The volume per atom, c-axis phonon-limited resistivity at 300 K and basal-plane Drude plasma energy of 7 crystals that contain molybdenum were calculated with r2SCAN, using the unnamed plane-wave code, and are collected in the table.

\begin{tabular}{lrrrr}
\hline
crystal & structure & volume per atom (Å³) & c-axis phonon-limited resistivity at 300 K (μΩ cm) & basal-plane Drude plasma energy (eV) \\
\hline
Ti2NiMo & P4/mmm & 14.6 & 38.02 & 4.9 \\
Ti3Rh2Mo & P4/mmm & 15.0 & 44.25 & 4.0 \\
Pt4Mo & I4/m & 15.2 & 27.69 & 4.1 \\
TiMo5 & P4/mmm & 15.7 & 7.25 & 6.7 \\
WMo2 & P4/mmm & 15.7 & 6.63 & 7.6 \\
TiTa2Mo3 & P4/mmm & 16.4 & 16.05 & 7.6 \\
TaMo & P4/nmm & 16.7 & 6.76 & 7.6 \\
\hline
\end{tabular}

The volume per atom and the basal-plane Drude plasma energy tend to rise together. Compare Ti3Rh2Mo with Ti2NiMo: the volume per atom is 15.0 Å³ and 14.6 Å³ respectively, so Ti3Rh2Mo has the larger volume per atom, yet its basal-plane Drude plasma energy is lower (4.0 eV against 4.9 eV). The extremes of volume per atom are TaMo with 16.7 Å³ and Ti2NiMo with 14.6 Å³.